Calculated electron affinity, ionisation energy and surface energy for 9 films that contain cobalt follow. Method: r2SCAN, program: GPAW.

| crystal | crystal structure | film | electron affinity (eV) | ionisation energy (eV) | surface energy (J/m²) |
|---|---|---|---|---|---|
| Sr4CoCuN4(100) | C2/m | 6.2 Å | 1.70 | 1.91 | 0.704 |
| Na3In2CoO6(010) | C2/m | 4.7 Å | 3.03 | 3.83 | 1.521 |
| ZrCoSb(110) | half-Heusler | 4.3 Å | 3.63 | 3.89 | 1.756 |
| ZrCoBi(110) | half-Heusler | 4.4 Å | 3.65 | 3.97 | 1.456 |
| TiCoBi(110) | half-Heusler | 8.4 Å | 3.92 | 4.31 | 1.535 |
| TiCoSb(110) | half-Heusler | 12.5 Å | 4.07 | 4.41 | 1.925 |
| VCoSi(110) | half-Heusler | 11.4 Å | 4.43 | 4.49 | 2.933 |
| NaCoO2(11-20) | R-3m | 7.2 Å | 4.14 | 4.55 | 1.943 |
| Ta2CoO6(001) | P4_2/mnm | 9.0 Å | 4.91 | 6.05 | 2.191 |

Of all entries, VCoSi(110) shows the highest surface energy (2.933 J/m²) and Sr4CoCuN4(100) the lowest (0.704 J/m²). Crystals with a higher surface energy mostly have a larger electron affinity as well. The tendency does not hold for Na3In2CoO6(010) and ZrCoBi(110). Despite a higher surface energy (1.521 J/m² against 1.456 J/m²), Na3In2CoO6(010) has a smaller electron affinity, 3.03 eV against 3.65 eV.